Calculated lattice parameter c, lattice parameter b and mean nearest-neighbour distance for crystals of space group P-1 that contain niobium

This page collects the lattice parameter c, lattice parameter b and mean nearest-neighbour distance of 10 crystals of space group P-1 that contain niobium, as calculated with r2SCAN in the unnamed code. The mean atomic mass depends only on the formula, so it is not an outcome of the calculations.

```
crystal    c (Å)   b (Å)  mean atomic mass (u)  mean nearest-neighbour distance (Å)
TaNb2WO8   5.703  5.6550                 56.55                               1.9945
Ta2NbWO8   5.705  5.6441                 63.89                               1.9933
NaNbH3O    5.770  5.0949                 22.49                               1.9475
Nb2Cu3O8   6.038  5.4684                 38.80                               1.9020
TaNbW2Si8  6.501  6.4780                 72.18                               2.6334
ZrTa8Nb    6.649  5.5318                163.17                               2.8457
TaNbV2Se8  6.681  6.6685                 83.96                               2.5348
Ta2NbVSe8  6.798  6.7899                 94.79                               2.5430
NbAlO4     7.904  7.4958                 30.65                               1.7950
NbAsO4     8.229  7.5955                 38.64                               1.8109
```

Of all the entries, NbAsO4 comes out with the largest lattice parameter c (8.229 Å) and TaNb2WO8 with the smallest lattice parameter c (5.703 Å). Crystals with a larger lattice parameter b mostly show a larger lattice parameter c as well, with some exceptions. This does not hold for TaNb2WO8 and Nb2Cu3O8. The lattice parameter b of TaNb2WO8 is larger (5.6550 Å against 5.4684 Å), but its lattice parameter c of 5.703 Å is smaller than the 6.038 Å of Nb2Cu3O8. The 3 crystals that contain tungsten have a mean lattice parameter c of 5.970 Å, compared with 6.867 Å for the rest.